The table below contains 7 crystals that contain arsenic, together with their densities of states near the Fermi level as calculated in SIESTA 5.4.2 with vdW-DF-cx. The structures entering these calculations were taken from an earlier relaxation with PBE. The mean atomic mass follows from the chemical formula alone and is not a result of the calculations.

```
crystal	DOS within 0.2 eV of the Fermi level (states/eV per atom)	mean atomic mass (u)
In3BiAs3P (Amm2)	0.22	101.15
NbVAsP (Imm2)	0.33	62.44
TaVAsP (Imm2)	0.34	84.45
MgGeAsP (R3m)	0.34	50.71
In3AuAs3P (Amm2)	0.36	99.65
Ru2AsP (Pmc2_1)	0.54	77.01
HfVAsP (Imm2)	0.78	83.83
```

The density of states near the Fermi level is highest for HfVAsP, at 0.78 states/eV per atom, and lowest for In3BiAs3P, at 0.22 states/eV per atom. No clear connection between the density of states near the Fermi level and the mean atomic mass can be seen among these crystals.